**Point defects in crystals that contain sulfur: maximum shift of a host atom and gap between filled and empty levels**

This table holds maximum shift of a host atom and gap between filled and empty levels of 10 point defects in crystals that contain sulfur. Each value is an r2SCAN+D3(BJ) result from GPAW.

| crystal | crystal structure | defect | max. shift of a host atom (Å) | gap between filled and empty levels (eV) |
|---|---|---|---|---|
| HfSnS4 | P-3m1 | Sn-on-Hf antisite, cell of 24 atoms | 0.022 | 0.43 |
| Mo2TeS3 | P3m1 | S vacancy (site 1 of 3), cell of 23 atoms | 0.038 | 0.00 |
| WS2 | P6_3/mmc | H interstitial, cell of 25 atoms | 0.085 | 0.00 |
| W2SeS3 | P-3m1 | W vacancy (next to 3 S and 3 Se), cell of 35 atoms | 0.119 | 0.00 |
| Ga4Se3S | P3m1 | S vacancy, cell of 31 atoms | 0.122 | 0.50 |
| PtSn3S8 | C2/m | Pt-on-Sn antisite (site 1 of 2), cell of 24 atoms | 0.177 | 1.33 |
| WMoSe2S2 | P3m1 | Mo vacancy (next to 3 S and 3 Se), cell of 35 atoms | 0.177 | 0.00 |
| SnS2 | CdI2 type | Li interstitial, cell of 28 atoms | 0.229 | 0.00 |
| HfPtSe2S2 | Pm | S-on-Pt antisite, cell of 24 atoms | 0.277 | 0.85 |
| Sn4SeS7 | Pm | Sn interstitial, cell of 25 atoms | 1.174 | 0.00 |

The Sn interstitial in Sn4SeS7 has the largest maximum shift of a host atom in the table, 1.174 Å. The Sn-on-Hf antisite in HfSnS4 has the smallest, 0.022 Å. Sorting by gap between filled and empty levels does not bring out any clear order in maximum shift of a host atom.